Computed density of states near the Fermi level and change in volume per atom for point defects in crystals that contain oxygen

Here we have 7 point defects in crystals that contain oxygen, and for each one the table lists the density of states near the Fermi level and change in volume per atom, all calculated with r2SCAN+rVV10 in the unnamed plane-wave code.

| crystal | crystal structure | defect | DOS within 0.4 eV of the Fermi level (states/eV per atom) | change in volume (%) |
|---|---|---|---|---|
| MgCu2O3 | Pmmn | 8.33% F | 0.380 | 1.9 |
| Sr2RuO4 | I4/mmm | Sb-doped, cell of 35 atoms | 0.356 | 1.7 |
| TaWO4 | Cmmm | 12.5% Br | 0.354 | 19.6 |
| VO2 | Pnma | Bi-doped, cell of 24 atoms | 0.336 | 12.0 |
| BaRuO3 | P6_3/mmc | Fe-doped, cell of 30 atoms | 0.311 | 0.7 |
| CoPtO2 | R-3m | 14.3% Ag | 0.144 | 0.9 |
| SnO | P4/nmm | Ge-doped, cell of 32 atoms | 0.038 | -1.1 |

- There's a trend here: go to a larger change in volume per atom and the density of states near the Fermi level tends to be higher too.
- Not every pair fits. With 19.6 %, TaWO4 with 12.5% Br has a larger change in volume per atom than MgCu2O3 with 8.33% F (1.9 %), and still its density of states near the Fermi level of 0.354 states/eV per atom is lower than that of MgCu2O3 with 8.33% F, 0.380 states/eV per atom.
- Next, Bi-doped VO2 and Sb-doped Sr2RuO4 give us one more exception. Even though Bi-doped VO2 has the larger change in volume per atom (12.0 %, compared with 1.7 % for Sb-doped Sr2RuO4), the density of states near the Fermi level of Bi-doped VO2 is lower, at 0.336 states/eV per atom against 0.356 states/eV per atom.
- Of all the crystals here, MgCu2O3 with 8.33% F gives the highest density of states near the Fermi level, 0.380 states/eV per atom, and Ge-doped SnO the lowest density of states near the Fermi level, 0.038 states/eV per atom.